Debye temperature and elastic constant C44 of crystals of four elements

Below are 12 crystals of four elements with their Debye temperature and elastic constant C44. The values come from calculations with LDA, run in CP2K. Whether all of these crystals can be made is not settled by these calculations. Some are only on paper.

| crystal | structure | elastic Debye temperature (K) | C44 (GPa) |
|---|---|---|---|
| YSc2GaN4 | I4/mmm | 704 | 132 |
| SnPbSeS | R3m | 252 | 55 |
| GaIn2As2P | I-4m2 | 289 | 45 |
| AlGa2As2P | P3m1 | 388 | 42 |
| GaIn2Sb2P | I-4m2 | 248 | 37 |
| AlGaIn2Sb4 | P-4m2 | 235 | 34 |
| InBSbN | P3m1 | 364 | 32 |
| Al3BiSbAs | P3m1 | 279 | 28 |
| Ga2InBi2P | I-4m2 | 197 | 28 |
| MgHgTeSe | P4/mmm | 231 | 22 |
| Cd2Sn2TeSe3 | P4/mmm | 239 | 19 |
| LaSc2S4I | P4/mmm | 226 | 6 |

The largest value of the Debye temperature is 704 K, for YSc2GaN4. The smallest is 197 K, for Ga2InBi2P. The Debye temperature and the elastic constant C44 tend to rise together. A higher Debye temperature mostly goes with a higher elastic constant C44. One exception is InBSbN. It has a higher Debye temperature than SnPbSeS (364 K against 252 K), but a lower elastic constant C44 (32 GPa against 55 GPa).